**Table of band gap and effective electron mass for crystals of two elements**

The table lists the band gap and effective electron mass of 8 crystals of two elements, calculated with TASK in VASP 6.6.1. Before these calculations, all structures had been relaxed with HSE06.

| crystal | structure | band gap (eV) | electron mass (mₑ) |
|---|---|---|---|
| BeSe | zinc blende | 3.932 | 0.34 |
| HfO2 | Pca2_1 | 5.835 | 1.98 |
| CdS | zinc blende | 2.604 | 0.21 |
| MgSe | wurtzite | 5.062 | 0.26 |
| CaF2 | fluorite | 10.465 | 2.22 |
| Sn3N4 | P6_3/m | 1.270 | 0.15 |
| CdP2 | Pna2_1 | 2.173 | 0.56 |
| PbTe | rock salt | 1.728 | 0.18 |

The largest band gap in the table belongs to CaF2, at 10.465 eV, and the smallest to Sn3N4, at 1.270 eV. Where the band gap is larger, the effective electron mass is mostly larger too. MgSe departs from this pattern relative to CdP2. Its band gap is larger, 5.062 eV against 2.173 eV, while its effective electron mass is smaller, 0.26 mₑ against 0.56 mₑ.